## Computed mean nearest-neighbour distance, formation energy and density of crystals of space group P6/mmm

Here are mean nearest-neighbour distance, formation energy and density for 13 crystals of space group P6/mmm. The calculations used PBE and were carried out in VASP. The mean atomic mass is derived from the formula, not from the calculations.

```
crystal	mean atomic mass (u)	mean nearest-neighbour distance (Å)	formation energy (eV/atom)	density (g/cm³)
LaH2Cl	44	2.50	-1.104	3.48
Cs2Cd3SeN2	89	2.65	0.147	3.93
FeSi	42	2.39	-0.316	5.36
CaIn10Ag	108	3.19	0.082	6.05
ZrFe6Si6	46	2.42	-0.502	6.16
ScCo3B2	41	2.18	-0.546	6.58
Ge2Sn	88	2.95	0.249	6.60
PrZn5	78	2.73	-0.301	7.17
SrAg5	104	2.94	-0.197	7.77
Cd2Bi	145	3.09	0.113	8.90
ZrRu3B2	69	2.30	-0.463	9.05
CaZrIr6Si4	116	2.55	-0.735	11.93
NaAu5	168	2.89	-0.214	13.22
```

- The formation energies mostly follow the mean nearest-neighbour distances. A crystal with a larger mean nearest-neighbour distance usually has a higher formation energy.
- Compare LaH2Cl with ZrRu3B2. The mean nearest-neighbour distance of LaH2Cl, 2.50 Å, is larger than the 2.30 Å of ZrRu3B2. The formation energy of LaH2Cl, -1.104 eV/atom, is lower than the -0.463 eV/atom of ZrRu3B2. This goes against the tendency.
- The mean formation energy is -0.567 eV/atom for the 3 crystals that contain zirconium. For the remaining crystals it is -0.209 eV/atom.

PBE usually gives volumes slightly larger than measured. Densities are therefore slightly too low.